**Computed formation energy and mean nearest-neighbour distance for crystals that contain thallium**

We calculated the formation energy and mean nearest-neighbour distance of 16 crystals that contain thallium with MACE-MPA-0 as implemented in MACE 0.3.16, and the table that follows reports the values obtained.

```
crystal        structure  formation energy (eV/atom)  mean nearest-neighbour distance (Å)
In4Tl4I3Br4Cl       I4mm                      -0.800                               3.3100
Tl3BrCl2           P-6m2                      -1.062                               3.3091
CsTlIBr2          P4/mmm                      -1.186                               3.2423
LaTlSe2             R-3m                      -1.472                               3.1294
LuTlTeSe             R3m                      -1.197                               3.0423
YTlSeS               R3m                      -1.452                               2.9104
DyZnTl          P6_3/mmc                      -0.316                               2.9046
YbTlSeS              R3m                      -1.095                               2.8953
InTlS2          P6_3/mmc                      -0.532                               2.8145
VTl3Se4            I-43m                      -0.556                               2.6320
TaTl3S4            I-43m                      -0.701                               2.6182
KTlO                C2/m                      -1.063                               2.4875
Ti3TlC             Pm-3m                      -0.451                               2.2910
Sr2TlCuO5         P4/mmm                      -1.749                               2.1917
ZrHfInTlO6            Cm                      -2.447                               2.0565
TlCuC2O6             R-3                      -1.193                               1.5005
```

Sorting the crystals by mean nearest-neighbour distance does not bring their formation energy into any recognizable order. The mean formation energy amounts to -1.613 eV/atom among the 4 crystals that contain oxygen and to -0.902 eV/atom among the remaining ones.

Calculations of this kind do not show whether all of these crystals can actually be made, and some of them exist only on paper.